**Sheets that contain sulfur compared by density of states near the Fermi level and energy above the bulk**

The table lists density of states near the Fermi level and energy above the bulk for 15 sheets that contain sulfur, all calculated at the PBE+D3(BJ) level with VASP.

```
crystal,form,DOS within 0.2 eV of the Fermi level (states/eV per atom),energy above the bulk (J/m²)
Mo4Te7S,single layer,0.32,0.6
VWS4,2 layers,0.50,0.6
VCrS4,2 layers,0.55,0.6
VMoS4,2 layers,0.54,0.6
LuVS6,2 layers,0.28,0.5
ScNbSe2S2,single layer,0.18,0.4
VWTeS3,2 layers,0.57,0.7
VSn2Se5S,2 layers,0.29,0.4
ZrTaS4,4 layers,0.37,0.6
VSeS,single layer,0.30,0.6
Nb2NiS5,2 layers,0.22,0.5
Nb2TeS3,3 layers,0.75,0.6
NbWSn2S8,2 layers,0.38,0.4
TaMo2SeS5,single layer,0.37,0.6
TaW3S8,single layer,0.30,0.6
```

At 0.75 states/eV per atom, the density of states near the Fermi level of Nb2TeS3 is the highest in the set, while ScNbSe2S2 sits at the bottom with 0.18 states/eV per atom. In general, density of states near the Fermi level and energy above the bulk go up together here, with a few departures. Compare NbWSn2S8 with VSeS. The density of states near the Fermi level of NbWSn2S8 is 0.38 states/eV per atom, that of VSeS 0.30 states/eV per atom, and yet the energy above the bulk of NbWSn2S8 (0.4 J/m²) is lower than that of VSeS (0.6 J/m²). The 3 crystals that contain tellurium have a mean density of states near the Fermi level of 0.55 states/eV per atom. The others average 0.36 states/eV per atom.